The table below lists surface energy, mean nearest-neighbour distance and work function for 11 films with (110) faces, all calculated with LDA in GPAW 26.7.0.

| crystal | crystal structure | film | surface energy (J/m²) | mean nearest-neighbour distance (Å) | work function (eV) |
|---|---|---|---|---|---|
| PbSe(110) | rock salt | 19.2 Å | 0.53 | 2.92 | 4.61 |
| LiMg2Ga(110) | Heusler | 9.2 Å | 0.72 | 2.81 | 3.99 |
| Ag(110) | fcc | 8.5 Å | 1.38 | 2.76 | 4.64 |
| Nb(110) | bcc | 11.5 Å | 2.44 | 2.74 | 4.78 |
| TiNbGa2(110) | Pmmm | 6.8 Å | 1.86 | 2.71 | 4.68 |
| NbAlRu2(110) | P4/mmm | 6.5 Å | 2.65 | 2.57 | 4.91 |
| AlRu(110) | CsCl type | 10.5 Å | 2.61 | 2.55 | 4.97 |
| TiMo(110) | C2/m | 9.8 Å | 2.76 | 2.54 | 3.99 |
| WSi2(110) | I4/mmm | 11.3 Å | 2.61 | 2.52 | 4.56 |
| TiPtGe(110) | half-Heusler | 6.2 Å | 2.29 | 2.49 | 4.57 |
| NbP(110) | I4_1md | 5.8 Å | 2.63 | 2.44 | 4.08 |

The work function gives little guide to the mean nearest-neighbour distance here.